**Films that contain tellurium: electron affinity, ionisation energy and minimum direct gap**

The table below lists the electron affinity, ionisation energy and minimum direct gap of 9 films that contain tellurium, calculated with WC in GPAW 26.7.0. Each crystal structure was first relaxed with PBE, and the calculations were then performed on the relaxed structures.

```
crystal            crystal structure    film  electron affinity (eV)  ionisation energy (eV)  minimum direct gap (eV)
Tl6TeO6(0001)                    R-3  11.2 Å                   2.588                   4.287                      1.7
BiSbTe2Se(010)                    Cm   4.2 Å                   3.389                   4.825                      1.5
ZnTe(110)                zinc blende   8.7 Å                   3.497                   5.255                      1.8
MgZn2CdTe4(010)                   Cm   6.7 Å                   3.585                   5.390                      1.8
CdTe(10-10)                   P3_221  13.3 Å                   3.608                   4.622                      1.1
Pb2TeS(11-20)                   R-3m   8.9 Å                   3.635                   4.805                      1.2
Ge2Sb2Te5(010)                    Cm   6.1 Å                   3.769                   4.515                      0.8
GeSn2Te2Se(11-20)               P3m1   8.7 Å                   3.914                   4.690                      0.8
TeO2(001)                 P2_12_12_1  17.6 Å                   4.028                   6.966                      3.0
```

TeO2(001) has the largest electron affinity in the table, at 4.028 eV, whereas the smallest electron affinity belongs to Tl6TeO6(0001), at 2.588 eV. Knowing the minimum direct gap of a crystal in this table tells us little about its electron affinity.